**Calculated surface energy, work function and density of states near the Fermi level of films that contain germanium**

Collected here are the surface energy, work function and density of states near the Fermi level of 9 films that contain germanium, as obtained from PBEsol calculations in GPAW.

| crystal | crystal structure | film | surface energy (J/m²) | work function (eV) | DOS within 0.2 eV of the Fermi level (states/eV per atom) |
|---|---|---|---|---|---|
| AuGe2SbTe5(11-20) | P3m1 | 6.4 Å | 0.395 | 4.5 | 0.368 |
| GeC(001) | rock salt | 10.8 Å | 0.871 | 4.6 | 0.344 |
| BaMg2Ge2(100) | I4/mmm | 6.9 Å | 0.946 | 3.6 | 0.517 |
| Si3GeC2(11-20) | P3m1 | 6.5 Å | 0.993 | 4.6 | 0.173 |
| Si2Ge3C(010) | Cm | 5.4 Å | 1.159 | 4.9 | 0.400 |
| ZrPtGe2(010) | Pmn2_1 | 12.4 Å | 1.325 | 3.8 | 0.426 |
| TiSiGe(100) | C2/m | 6.9 Å | 1.601 | 4.2 | 0.516 |
| CoPdGe2(100) | Pmn2_1 | 8.5 Å | 1.686 | 4.6 | 0.619 |
| IrRuGe2(010) | Pmn2_1 | 11.8 Å | 2.440 | 4.8 | 0.570 |

At one end of the range lies CoPdGe2(100), with a density of states near the Fermi level of 0.619 states/eV per atom. At the other lies Si3GeC2(11-20), with 0.173 states/eV per atom. A tendency can be seen for the density of states near the Fermi level to be higher in crystals whose surface energy is higher. Si3GeC2(11-20) and AuGe2SbTe5(11-20) run against this tendency: the surface energy of Si3GeC2(11-20) is higher (0.993 J/m² against 0.395 J/m²), yet its density of states near the Fermi level is lower (0.173 states/eV per atom against 0.368 states/eV per atom). A mean density of states near the Fermi level of 0.306 states/eV per atom is found for the 3 crystals that contain carbon, compared with 0.503 states/eV per atom for the others.